### Crystals that contain yttrium: effective hole mass and density

For each of 10 crystals that contain yttrium, the table gives the effective hole mass and density as calculated with PBEsol in the unnamed code.

```
crystal       structure  hole mass (mₑ)  density (g/cm³)
Y2Sc4AlGaN8        Cmmm            0.40            5.090
Y2Sc2GaIn2N7       Imm2            0.48            6.411
YAuO2              R-3m            0.51            8.161
Y2Al2InN5           R3m            0.63            5.975
YAl3In2N6          P3m1            0.64            6.247
YSc2In2N5            P1            0.81            6.429
YNbO4             P-4m2            1.34            6.037
Y2ReO5             P4/n            1.72            7.412
YV2GaO8             I-4            1.74            5.041
YScTa2O8             Cm            2.70            6.689
```

The values of density span the interval between YV2GaO8, with 5.041 g/cm³, and YAuO2, with 8.161 g/cm³. In this table the effective hole mass and the density show no clear relation. Although their effective hole masses are almost equal, at 1.72 mₑ and 1.74 mₑ, Y2ReO5 and YV2GaO8 differ clearly in density: 7.412 g/cm³ against 5.041 g/cm³. The 3 crystals that contain gallium have a mean density of 5.514 g/cm³, against 6.707 g/cm³ for the rest.